The table lists the mean nearest-neighbour distance, formation energy and density of 11 crystals that contain boron. All values were calculated with PBE+D3(BJ) in the unnamed code.

```
crystal          mean nearest-neighbour distance (Å)  formation energy (eV/atom)  density (g/cm³)
ScBN2 (Cm)                                     1.703                      -0.781              3.5
BP (wurtzite)                                  1.947                      -0.457              3.0
Al2B2P3N (Imm2)                                1.853                      -0.255              2.5
GaB3P2N2 (Cm)                                  1.674                      -0.189              3.6
ScB5P6 (Amm2)                                  1.900                       0.185              2.5
In3B5N8 (P3m1)                                 1.810                       0.192              4.6
AlB3P4 (Imm2)                                  1.912                       0.254              2.2
B7SbN8 (P-6m2)                                 1.602                       0.354              3.0
AlB2Sb3 (P-6m2)                                2.238                       0.553              5.2
B5SbN6 (P-6m2)                                 1.645                       0.677              3.3
BP (WC type)                                   2.159                       0.788              3.5
```

Of all entries, AlB2Sb3 shows the largest mean nearest-neighbour distance, 2.238 Å. At the other end is B7SbN8, with 1.602 Å. No clear trend links the formation energy to the mean nearest-neighbour distance here.